Below are 6 crystals of space group Imm2. The maximum atomic spin moment and degree of spin polarisation near the Fermi level shown for them are PBEsol results from FLEUR. The mean atomic mass is given by the composition. The calculations do not produce it.

```
crystal  max. spin moment of an atom (μB)  mean atomic mass (u)  degree of spin polarisation (%)
FeNiPd                               2.88                    74                            56.05
FeCoPt                               2.73                   103                            61.62
Co3Pd                                1.80                    71                            68.40
CoNiCu                               1.68                    60                            72.66
Ni3Au                                0.59                    93                            75.66
CoCuAg                               1.61                    77                            75.73
```

In the table, FeNiPd has the largest maximum atomic spin moment. That value is 2.88 μB. At the other end sits Ni3Au, with 0.59 μB. Now compare the maximum atomic spin moment with the degree of spin polarisation near the Fermi level. Crystals whose maximum atomic spin moment is larger mostly have a lower degree of spin polarisation near the Fermi level. This is a tendency, not a strict rule. Compare CoCuAg with Ni3Au. The maximum atomic spin moment is 1.61 μB for CoCuAg and 0.59 μB for Ni3Au. The degree of spin polarisation near the Fermi level is 75.73 % for CoCuAg and 75.66 % for Ni3Au. So here the trend breaks, since the degree of spin polarisation near the Fermi level of CoCuAg is higher.